## Volume per atom and density of crystals that contain silicon

This file holds volume per atom and density for 15 crystals that contain silicon. The values come from r2SCAN calculations run in VASP 6.6.1. The mean atomic mass is given by the formula of each crystal. It is not a result of the calculations.

| crystal | structure | mean atomic mass (u) | volume per atom (Å³) | density (g/cm³) |
|---|---|---|---|---|
| CoPtSiGe | P2_1 | 88.68 | 13.513 | 10.9 |
| Ta3Si5 | Pmmm | 85.41 | 15.240 | 9.3 |
| Ba2Sr2Si5Sn3 | Cm | 78.87 | 28.533 | 4.6 |
| Cd2SiGeAs4 | I-4 | 78.15 | 24.648 | 5.3 |
| Ni2PtIrSi4 | Pm | 77.13 | 13.424 | 9.5 |
| W2Mo2Si7Ge | P4mm | 69.07 | 13.611 | 8.4 |
| Hf3VSi8 | C222 | 67.59 | 15.110 | 7.4 |
| Ga4SiGeSe2 | I-4 | 67.19 | 23.447 | 4.8 |
| HfTiNb2Si4 | Pm | 65.56 | 15.554 | 7.0 |
| ZrTaMoSi6 | P2 | 59.63 | 14.705 | 6.7 |
| SiGeSnS6 | Cc | 45.75 | 24.580 | 3.1 |
| CoNi2Ru2Si10 | R3m | 43.95 | 13.579 | 5.4 |
| Si2GeP4 | P2_1/m | 36.10 | 22.088 | 2.7 |
| Rb2SiF6 | Fm-3m | 34.78 | 16.379 | 3.5 |
| Si3C | Pmma | 24.07 | 15.415 | 2.6 |

In most cases, the density is higher where the mean atomic mass is higher. This is a tendency, not a rule. One exception is Ba2Sr2Si5Sn3. It has a higher mean atomic mass than HfTiNb2Si4 (78.87 u against 65.56 u), but its density is lower (4.6 g/cm³ against 7.0 g/cm³). Although its atoms weigh more, Ba2Sr2Si5Sn3 is less dense than HfTiNb2Si4. Its volume per atom is larger, 28.533 Å³ against 15.554 Å³. Density depends only on mass and volume per atom, so this is the reason. Cd2SiGeAs4 and Ni2PtIrSi4 have nearly the same mean atomic mass (78.15 u and 77.13 u). Their density differs clearly: 5.3 g/cm³ against 9.5 g/cm³.